# Density of states near the Fermi level, degree of spin polarisation near the Fermi level and maximum atomic spin moment for a set of crystals of space group P4/mmm

Using FLEUR at the LDA level, we obtained the density of states near the Fermi level, degree of spin polarisation near the Fermi level and maximum atomic spin moment of 16 crystals of space group P4/mmm, as listed below. Structural relaxation had been carried out beforehand with PBEsol. Mean atomic masses were taken from the formulas and are not results of the calculations.

```json
[
  {"crystal": "Fe3Pd4Pt", "DOS within 0.2 eV of the Fermi level (states/eV per atom)": 0.907, "degree of spin polarisation (%)": 51.60, "mean atomic mass (u)": 98.5, "max. spin moment of an atom (μB)": 3.0},
  {"crystal": "TiFePd6", "DOS within 0.2 eV of the Fermi level (states/eV per atom)": 0.660, "degree of spin polarisation (%)": 22.74, "mean atomic mass (u)": 92.8, "max. spin moment of an atom (μB)": 3.3},
  {"crystal": "Fe5Pd4Pt", "DOS within 0.2 eV of the Fermi level (states/eV per atom)": 0.678, "degree of spin polarisation (%)": 49.62, "mean atomic mass (u)": 90.0, "max. spin moment of an atom (μB)": 2.8},
  {"crystal": "Fe5Co3Pt2", "DOS within 0.2 eV of the Fermi level (states/eV per atom)": 0.918, "degree of spin polarisation (%)": 52.40, "mean atomic mass (u)": 84.6, "max. spin moment of an atom (μB)": 2.8},
  {"crystal": "CoNi6Pt", "DOS within 0.2 eV of the Fermi level (states/eV per atom)": 1.514, "degree of spin polarisation (%)": 65.98, "mean atomic mass (u)": 75.8, "max. spin moment of an atom (μB)": 1.8},
  {"crystal": "Fe2Ni5Pt", "DOS within 0.2 eV of the Fermi level (states/eV per atom)": 0.894, "degree of spin polarisation (%)": 58.90, "mean atomic mass (u)": 75.0, "max. spin moment of an atom (μB)": 2.8},
  {"crystal": "Fe4Co3Pt", "DOS within 0.2 eV of the Fermi level (states/eV per atom)": 0.852, "degree of spin polarisation (%)": 54.83, "mean atomic mass (u)": 74.4, "max. spin moment of an atom (μB)": 2.7},
  {"crystal": "Fe6NiPt", "DOS within 0.2 eV of the Fermi level (states/eV per atom)": 1.250, "degree of spin polarisation (%)": 38.41, "mean atomic mass (u)": 73.6, "max. spin moment of an atom (μB)": 2.6},
  {"crystal": "V2FeRu", "DOS within 0.2 eV of the Fermi level (states/eV per atom)": 1.345, "degree of spin polarisation (%)": 43.08, "mean atomic mass (u)": 64.7, "max. spin moment of an atom (μB)": 1.1},
  {"crystal": "Fe4Co3Pd", "DOS within 0.2 eV of the Fermi level (states/eV per atom)": 0.813, "degree of spin polarisation (%)": 58.94, "mean atomic mass (u)": 63.3, "max. spin moment of an atom (μB)": 2.7},
  {"crystal": "Mn2CdSi", "DOS within 0.2 eV of the Fermi level (states/eV per atom)": 0.648, "degree of spin polarisation (%)": 41.12, "mean atomic mass (u)": 62.6, "max. spin moment of an atom (μB)": 2.1},
  {"crystal": "MnCo7", "DOS within 0.2 eV of the Fermi level (states/eV per atom)": 1.540, "degree of spin polarisation (%)": 53.50, "mean atomic mass (u)": 58.4, "max. spin moment of an atom (μB)": 2.4},
  {"crystal": "Fe4Co3Ni", "DOS within 0.2 eV of the Fermi level (states/eV per atom)": 1.111, "degree of spin polarisation (%)": 73.37, "mean atomic mass (u)": 57.4, "max. spin moment of an atom (μB)": 2.6},
  {"crystal": "Fe2CoNi", "DOS within 0.2 eV of the Fermi level (states/eV per atom)": 1.256, "degree of spin polarisation (%)": 74.70, "mean atomic mass (u)": 57.3, "max. spin moment of an atom (μB)": 2.6},
  {"crystal": "Mn2Fe5Co3", "DOS within 0.2 eV of the Fermi level (states/eV per atom)": 1.182, "degree of spin polarisation (%)": 8.95, "mean atomic mass (u)": 56.6, "max. spin moment of an atom (μB)": 2.6},
  {"crystal": "Al2FeRu", "DOS within 0.2 eV of the Fermi level (states/eV per atom)": 0.992, "degree of spin polarisation (%)": 38.39, "mean atomic mass (u)": 52.7, "max. spin moment of an atom (μB)": 0.7}
]
```

With few exceptions, the mean atomic mass is higher where the maximum atomic spin moment is larger. For Mn2Fe5Co3 and V2FeRu, the trend does not hold: the maximum atomic spin moment is 2.6 μB for Mn2Fe5Co3 and 1.1 μB for V2FeRu, whereas the mean atomic mass is 56.6 u and 64.7 u, respectively, so the mean atomic mass of Mn2Fe5Co3 is lower.